The table lists the effective hole mass, band gap and effective electron mass of 9 crystals that contain germanium. The values were calculated with LDA in VASP. Structure relaxation was done earlier, with rVV10.

| crystal | structure | hole mass (mₑ) | band gap (eV) | electron mass (mₑ) |
|---|---|---|---|---|
| HfTi2Ge3O9 | P4mm | 0.714 | 1.472 | 1.1 |
| HfGe3Sn2O9 | P4mm | 1.532 | 1.516 | 0.5 |
| ZnGeO2 | P4/nmm | 0.909 | 1.110 | 0.5 |
| MgGeO2 | P4/nmm | 1.105 | 1.357 | 0.5 |
| Ge2BrN | Pmn2_1 | 0.448 | 0.893 | 0.5 |
| GeSnO2 | Cmc2_1 | 1.113 | 1.420 | 0.4 |
| MgGeSn2O4 | Pm | 1.141 | 1.009 | 0.4 |
| Ge4SnTe4S | R3m | 0.298 | 0.578 | 0.3 |
| Ge4PbTe4S | R3m | 0.341 | 0.653 | 0.2 |

The table shows a tendency. The larger the effective hole mass, the larger the band gap, in most cases. The tendency does not hold for MgGeSn2O4 and HfTi2Ge3O9. The effective hole mass of MgGeSn2O4 is larger: 1.141 mₑ against 0.714 mₑ. But its band gap is smaller: 1.009 eV against 1.472 eV. The effective hole mass of HfGe3Sn2O9 is 1.532 mₑ. This is the largest value in the table. The effective hole mass of Ge4SnTe4S is the smallest, at 0.298 mₑ. The mean effective hole mass is 1.086 mₑ for the 6 crystals that contain oxygen. It is 0.362 mₑ for the rest.